# Films with (110) faces and their calculated minimum direct gap, mean nearest-neighbour distance and surface energy

This table holds calculated values of the minimum direct gap, mean nearest-neighbour distance and surface energy for 9 films with (110) faces, obtained with PBEsol in VASP 6.6.1.

```
crystal	crystal structure	film	minimum direct gap (eV)	mean nearest-neighbour distance (Å)	surface energy (J/m²)
SiN2(110)	Pa-3	9.4 Å	0.7	1.586	4.63
TiCoBi(110)	half-Heusler	10.5 Å	0.2	2.463	1.64
CuSi2N3(110)	Cmc2_1	4.7 Å	2.9	1.720	1.57
MgTe(110)	rock salt	8.4 Å	0.9	2.787	0.52
CaV2O6(110)	C2/m	6.8 Å	2.9	1.752	0.47
PbSe(110)	rock salt	4.3 Å	1.7	2.816	0.27
CsCl(110)	CsCl type	14.4 Å	4.5	3.489	0.17
K2PtCl6(110)	Fm-3m	10.3 Å	1.8	2.526	0.11
CsTlICl(110)	P4mm	6.8 Å	3.3	3.071	0.08
```

CsCl(110) has the largest minimum direct gap in the table, 4.5 eV, and TiCoBi(110) has the smallest, 0.2 eV. On the whole, the surface energy falls as the minimum direct gap rises, with some exceptions. CuSi2N3(110) and PbSe(110) go against this tendency: CuSi2N3(110) has the larger minimum direct gap (2.9 eV against 1.7 eV), yet its surface energy is higher (1.57 J/m² against 0.27 J/m²). The 3 crystals that contain chlorine have a mean minimum direct gap of 3.2 eV, the others a mean of 1.6 eV.